## Results for films that contain lead, electron affinity, band gap and ionisation energy

The table below lists electron affinity, band gap and ionisation energy for 10 films that contain lead, all calculated with WC in GPAW. Structures came from an earlier relaxation with r2SCAN.

| crystal | crystal structure | film | electron affinity (eV) | band gap (eV) | ionisation energy (eV) |
|---|---|---|---|---|---|
| PbSO3(010) | P2_1/m | 8.0 Å | 3.3 | 2.36 | 5.65 |
| PbS(001) | rock salt | 6.0 Å | 2.9 | 1.68 | 4.54 |
| ZnPbS2(11-20) | R3m | 7.8 Å | 3.5 | 1.67 | 5.16 |
| Pb2SeS(100) | P4/nmm | 4.3 Å | 3.1 | 1.57 | 4.67 |
| CdPb2S3(100) | Immm | 8.0 Å | 3.4 | 1.30 | 4.66 |
| PbSe(110) | rock salt | 8.6 Å | 3.5 | 1.06 | 4.51 |
| PbSbS2Br(100) | C2/m | 13.7 Å | 4.2 | 0.97 | 5.14 |
| CdPbAsP(010) | Cc | 4.3 Å | 4.3 | 0.88 | 5.16 |
| GePb3C2(11-20) | P3m1 | 5.9 Å | 3.6 | 0.41 | 4.03 |
| MgPbSe2(11-20) | R-3m | 6.1 Å | 4.3 | 0.18 | 4.44 |

By and large, the band gap is smaller for crystals whose electron affinity is larger. ZnPbS2(11-20) goes against this: its electron affinity is larger than that of CdPb2S3(100) (3.5 eV against 3.4 eV), yet its band gap is larger, 1.67 eV against 1.30 eV.